All values in the table were calculated with AM05 using SIESTA 5.4.2. They cover the maximum atomic spin moment and gap between filled and empty levels of 8 point defects in crystals that contain oxygen. Structure relaxation was done separately, with HSE06, before these calculations.

```
crystal,crystal structure,defect,max. spin moment of an atom (μB),gap between filled and empty levels (eV)
Lu2Si2O7,P4_12_12,"Si vacancy, cell of 43 atoms",0.808,0.57
Ca2SnO4,Pbam,"As-doped, cell of 28 atoms",0.638,0.03
Y2O3,Ia-3,"As-doped, cell of 40 atoms",0.401,0.47
YTaO4,C2/c,12.5% Mo,0.712,0.30
Si2N2O,Cmc2_1,"far pair of Nb dopants, cell of 40 atoms",0.736,0.18
In2O3,R-3c,"Au-doped, cell of 30 atoms",0.785,0.00
BiVO4,I4_1/amd,"P-doped, cell of 36 atoms",0.752,0.72
Li3PO4,Pmn2_1,"N-doped, cell of 32 atoms",0.746,0.28
```

In the table, As-doped Y2O3 has the smallest maximum atomic spin moment, 0.401 μB, and the Si vacancy in Lu2Si2O7 the largest, 0.808 μB. In this set, knowing the gap between filled and empty levels gives no useful indication of the maximum atomic spin moment.